# Computed gap between filled and empty levels, defect formation energy and maximum shift of a host atom across point defects in crystals that contain tin

Using the unnamed code with PBE+D3(BJ), we computed the gap between filled and empty levels, defect formation energy and maximum shift of a host atom for a set of 8 point defects in crystals that contain tin, listed in the table that follows.

| crystal | crystal structure | defect | gap between filled and empty levels (eV) | defect formation energy (eV) | max. shift of a host atom (Å) |
|---|---|---|---|---|---|
| GeSn2Se5S | Cm | Se interstitial, cell of 37 atoms | 0.00 | 0.7 | 2.00 |
| SiSnS4 | P-4m2 | S vacancy (next to 2 Sn), cell of 23 atoms | 0.00 | 1.0 | 0.25 |
| TiSn2Se6 | P-3m1 | Li interstitial, cell of 37 atoms | 0.00 | -1.8 | 0.17 |
| PtSnSe2S2 | P3m1 | O interstitial, cell of 25 atoms | 0.03 | -0.7 | 0.47 |
| ZnSn3O4 | P-1 | Sn vacancy (site 3 of 3), cell of 31 atoms | 0.20 | 2.4 | 0.64 |
| HfSn2Se2S4 | P3m1 | Se-on-Sn antisite (next to 3 S and 3 Se), cell of 36 atoms | 0.63 | 1.7 | 0.04 |
| SnS2 | P6_3mc | Sn vacancy, cell of 23 atoms | 0.84 | 1.9 | 1.06 |
| SnPbO3 | Cmcm | O vacancy (site 2 of 2), cell of 29 atoms | 1.32 | 3.7 | 0.29 |

- The O vacancy in SnPbO3 stands out with the highest defect formation energy in the table (3.7 eV), and the Li interstitial in TiSn2Se6 has the lowest defect formation energy (-1.8 eV).
- Sorting the table by gap between filled and empty levels shows that the defect formation energy mostly increases along with it, in the sense that a larger gap between filled and empty levels tends to go with a higher defect formation energy.
- An exception to this trend shows up with the O interstitial in PtSnSe2S2 and the S vacancy in SiSnS4. Although the O interstitial in PtSnSe2S2 has the larger gap between filled and empty levels of the two (0.03 eV against 0.00 eV), its defect formation energy is lower, at -0.7 eV against 1.0 eV.
- Averaged over the 4 crystals that contain selenium, the defect formation energy is 0.0 eV. For the others it is 2.2 eV.

Each defect is neutral, and any atom added or removed is exchanged with its pure element.